Table of density of states near the Fermi level and volume per atom for crystals that contain platinum

8 crystals that contain platinum listed. Their density of states near the Fermi level and volume per atom were calculated with PBEsol, run in GPAW. Mean atomic mass here is a formula value, not an output of the runs.

```
crystal    structure  DOS within 0.2 eV of the Fermi level (states/eV per atom)  volume per atom (Å³)  mean atomic mass (u)
Ni3Pt         P4/mmm                                                        1.6                11.717                  92.8
Ni3Pt           Cmmm                                                        1.6                11.774                  92.8
FePt       CsCl type                                                        1.4                13.763                 125.5
MnFe2Pt       I4/mmm                                                        0.9                12.857                  90.4
La2Zn3Pt3       Amm2                                                        0.6                19.600                 132.4
LiZrPt2      Heusler                                                        0.5                15.990                 122.1
PtSiGe         I-4m2                                                        0.5                16.793                  98.6
Zn3Pt3Sn2       Pmm2                                                        0.4                16.841                 127.3
```

For volume per atom, La2Zn3Pt3 is at the top with 19.600 Å³ and Ni3Pt (P4/mmm) at the bottom with 11.717 Å³. Where the volume per atom is larger, the mean atomic mass is mostly higher as well. Compare PtSiGe and FePt. PtSiGe has the larger volume per atom, 16.793 Å³ against 13.763 Å³. But its mean atomic mass is lower, 98.6 u against 125.5 u. PtSiGe and Zn3Pt3Sn2 have nearly the same volume per atom (16.793 Å³ and 16.841 Å³). Their mean atomic masses differ clearly: 98.6 u and 127.3 u.